Calculated band gaps of crystals of space group P3m1 that contain selenium

Here we collect calculated band gaps for 8 crystals of space group P3m1 that contain selenium. The calculations used rSCAN and were run in GPAW. Structural relaxation was done beforehand with r2SCAN. Keep in mind that the mean atomic mass is taken from the formula and is not an outcome of the calculations.

\begin{tabular}{lrr}
\hline
crystal & band gap (eV) & mean atomic mass (u) \\
\hline
Zn3TeSeS & 0.00 & 72.46 \\
Cd3TeSeS & 0.00 & 95.98 \\
Hg6TeSeS4 & 0.00 & 128.20 \\
Sn3TeSeS & 0.27 & 99.13 \\
Ge3TeSeS & 0.58 & 76.09 \\
Cd2TeSe & 0.61 & 107.85 \\
Pb2SeS & 0.61 & 131.36 \\
YAgSe2 & 2.10 & 88.68 \\
\hline
\end{tabular}

In this table there is no clear relation between the mean atomic mass and the band gap.